Using PET-MAD-S 1.6 as implemented in UPET 0.3.1, we computed the mean nearest-neighbour distance and surface energy of 8 films that contain caesium, and the table shows them side by side.

```
crystal         crystal structure    film  mean nearest-neighbour distance (Å)  surface energy (J/m²)
CsLaCdN2(100)              Cmc2_1   3.7 Å                                 2.25                  0.497
CsYHgSe3(110)                Cmcm  12.2 Å                                 2.82                  0.331
Cs2PdC2(11-20)              P-3m1   8.6 Å                                 2.15                  0.315
Cs2S3(100)                 Cmc2_1  15.1 Å                                 2.63                  0.196
Cs2ScInF6(110)              Fm-3m  13.4 Å                                 2.25                  0.142
CsReN2F2(001)                C2/c   9.2 Å                                 1.99                  0.119
CsBrF6(11-20)                 R-3  11.9 Å                                 2.03                  0.110
Cs2RbI3(110)               I4/mmm  15.1 Å                                 3.75                  0.096
```

CsReN2F2(001) has the smallest mean nearest-neighbour distance in the set, 1.99 Å, while that of Cs2RbI3(110) is the largest, at 3.75 Å. There is no obvious trend linking mean nearest-neighbour distance to surface energy among these crystals.